You'll find 18 caesium vacancies listed below together with their maximum shift of a host atom, outward shift of the neighbours and defect formation energy, each calculated with PBEsol using the unnamed plane-wave code.

<table>
<tr><th>crystal</th><th>crystal structure</th><th>defect</th><th>max. shift of a host atom (Å)</th><th>mean outward shift of neighbours (Å)</th><th>defect formation energy (eV)</th></tr>
<tr><td>ThCs2Cl6</td><td>P-3m1</td><td>Cs vacancy, cell of 26 atoms</td><td>0.1</td><td>0.093</td><td>5.666</td></tr>
<tr><td>Cs2PtI6</td><td>Fm-3m</td><td>Cs vacancy, cell of 35 atoms</td><td>0.0</td><td>0.011</td><td>4.114</td></tr>
<tr><td>CsLaS2</td><td>R-3m</td><td>Cs vacancy, +2% biaxial strain in the (0001) plane, cell of 27 atoms</td><td>0.1</td><td>0.071</td><td>3.512</td></tr>
<tr><td>Cs4Au6S5</td><td>P31m</td><td>Cs vacancy (13-fold site), cell of 29 atoms</td><td>0.5</td><td>0.030</td><td>3.344</td></tr>
<tr><td>CsNbWO6</td><td>Imma</td><td>Cs vacancy, cell of 35 atoms</td><td>0.2</td><td>0.021</td><td>5.295</td></tr>
<tr><td>Cs3NbO8</td><td>I-42m</td><td>Cs vacancy (12-fold site), cell of 47 atoms</td><td>0.3</td><td>0.087</td><td>3.767</td></tr>
<tr><td>CsOs2O6</td><td>Fd-3m</td><td>Cs vacancy, cell of 35 atoms</td><td>0.2</td><td>0.055</td><td>3.595</td></tr>
<tr><td>Cs5RbCl6</td><td>P-3m1</td><td>Cs vacancy (site 1 of 3), cell of 35 atoms</td><td>0.2</td><td>0.196</td><td>5.299</td></tr>
<tr><td>CsAgF3</td><td>I4/mcm</td><td>Cs vacancy, cell of 29 atoms</td><td>0.1</td><td>0.035</td><td>4.934</td></tr>
<tr><td>CsVBr3</td><td>P6_3/mmc</td><td>Cs vacancy, cell of 29 atoms</td><td>0.1</td><td>0.022</td><td>1.901</td></tr>
<tr><td>Cs2AlAgCl6</td><td>Fm-3m</td><td>Cs vacancy, cell of 39 atoms</td><td>0.1</td><td>0.045</td><td>5.138</td></tr>
<tr><td>CsCd4As3</td><td>R-3m</td><td>Cs vacancy, cell of 31 atoms</td><td>0.0</td><td>-0.009</td><td>2.076</td></tr>
<tr><td>Cs2HgGeCl6</td><td>Amm2</td><td>Cs vacancy, cell of 29 atoms</td><td>0.1</td><td>0.076</td><td>4.062</td></tr>
<tr><td>Cs2LiGaF6</td><td>P-3m1</td><td>Cs vacancy, cell of 29 atoms</td><td>0.1</td><td>0.056</td><td>6.966</td></tr>
<tr><td>Cs3Rb3IBr2Cl3</td><td>Cmm2</td><td>Cs vacancy (next to 2 Br, 4 Cl, 4 Cs, 2 I and 2 Rb), cell of 35 atoms</td><td>0.6</td><td>-0.029</td><td>3.978</td></tr>
<tr><td>Cs4ZrHfI12</td><td>R-3m</td><td>Cs vacancy (site 1 of 2), cell of 35 atoms</td><td>0.1</td><td>-0.002</td><td>4.137</td></tr>
<tr><td>CsCl</td><td>CsCl type</td><td>Cs vacancy, cell of 31 atoms</td><td>0.2</td><td>0.121</td><td>0.765</td></tr>
<tr><td>CsSeO4</td><td>I4_1/amd</td><td>Cs vacancy, cell of 23 atoms</td><td>0.4</td><td>0.091</td><td>6.330</td></tr>
</table>

There is no obvious link between the outward shift of the neighbours and the defect formation energy here. The Cs vacancy in Cs2LiGaF6 has the highest defect formation energy in the table, at 6.966 eV, and the Cs vacancy in CsCl the lowest, at 0.765 eV. With an outward shift of the neighbours of 0.055 Å, the Cs vacancy in CsOs2O6 is very close to the Cs vacancy in Cs2LiGaF6 at 0.056 Å. Their defect formation energy is another matter, at 3.595 eV and 6.966 eV respectively.